# Crystals that contain phosphorus: formation energy and maximum atomic spin moment

The formation energy and maximum atomic spin moment were calculated for 14 crystals that contain phosphorus. The method is PBE+U. The program is VASP 6.6.1. The calculations do not give the mean atomic mass. The formula does.

| crystal | structure | mean atomic mass (u) | formation energy (eV/atom) | max. spin moment of an atom (μB) |
|---|---|---|---|---|
| Gd2CdP2 | Cmc2_1 | 97.8 | -0.898 | 7.00 |
| GdMn5P3 | Cmcm | 58.3 | -0.662 | 6.92 |
| La3GdAsP7 | Cc | 72.1 | -1.081 | 6.89 |
| Gd2Pt7SiP3 | I-4m2 | 138.5 | -0.839 | 6.89 |
| EuIr9P5 | P6_3/mmc | 135.8 | -0.389 | 6.73 |
| Eu5Bi2P2 | Cmce | 137.7 | -0.933 | 6.72 |
| EuNi5P3 | Cmcm | 59.8 | -0.741 | 6.68 |
| MnPdP2O7 | C2/c | 30.5 | -2.262 | 4.65 |
| Li2MnP2O7 | C2/c | 20.2 | -2.664 | 4.62 |
| K2FeP2O7 | P-42_1m | 25.7 | -2.575 | 3.74 |
| Cs2Co2P2O7 | Imm2 | 42.9 | -2.130 | 2.64 |
| RbCr3P5O19 | Cm | 25.0 | -2.476 | 2.57 |
| SrNiPO5 | C2 | 32.2 | -2.401 | 2.01 |
| NaNiPO4 | Pnma | 25.2 | -2.325 | 1.79 |

The formation energy is highest for EuIr9P5 (-0.389 eV/atom) and lowest for Li2MnP2O7 (-2.664 eV/atom). The formation energy and the mean atomic mass tend to rise together. A higher formation energy mostly goes with a higher mean atomic mass. GdMn5P3 is an exception. Its formation energy is higher than that of Eu5Bi2P2 (-0.662 eV/atom against -0.933 eV/atom). But its mean atomic mass is lower: 58.3 u against 137.7 u. A further exception is EuIr9P5 compared with Gd2Pt7SiP3. The formation energy of EuIr9P5 is higher, -0.389 eV/atom compared with -0.839 eV/atom. Yet its mean atomic mass, 135.8 u, is lower than the 138.5 u of Gd2Pt7SiP3. Mean formation energy of the 7 crystals that contain oxygen: -2.405 eV/atom. Mean formation energy of the others: -0.792 eV/atom.